Calculated mean nearest-neighbour distance and density of crystals of space group P6/mmm that contain silicon

Listed are 10 crystals of space group P6/mmm that contain silicon together with their mean nearest-neighbour distance and density. The values were calculated in GPAW with PBEsol. While the other quantities are calculated, the mean atomic mass is fixed by the chemical formula.

```
crystal     mean atomic mass (u)  mean nearest-neighbour distance (Å)  density (g/cm³)
LaRe3Si2                  125.62                               2.6409           12.233
SrHfRu6Si4                 82.07                               2.5170            8.672
AgRu3Si2                   77.88                               2.5245            8.429
SrZrRu6Si4                 74.80                               2.5206            7.877
SrTiRu6Si4                 71.19                               2.5134            7.561
LaCo3Si2                   61.98                               2.4402            7.314
ZrCo6Si6                   47.18                               2.3568            6.646
ZrNi6Si6                   47.07                               2.3719            6.473
VCo6Si6                    44.08                               2.3413            6.458
CoSi2                      38.37                               2.4154            5.223
```

For most pairs of crystals in the table, the one with the higher mean atomic mass also has the larger mean nearest-neighbour distance. ZrCo6Si6 and CoSi2 illustrate that the relation is not strict: ZrCo6Si6 has the higher mean atomic mass of the two (47.18 u against 38.37 u), yet the smaller mean nearest-neighbour distance (2.3568 Å against 2.4154 Å). At the upper end of the mean nearest-neighbour distance values stands LaRe3Si2, with 2.6409 Å. At the lower end stands VCo6Si6, with 2.3413 Å. In the series SrTiRu6Si4 2.5134 Å, SrZrRu6Si4 2.5206 Å, SrHfRu6Si4 2.5170 Å, in which one element is replaced by the next member of its group, the mean nearest-neighbour distance does not change in one direction throughout.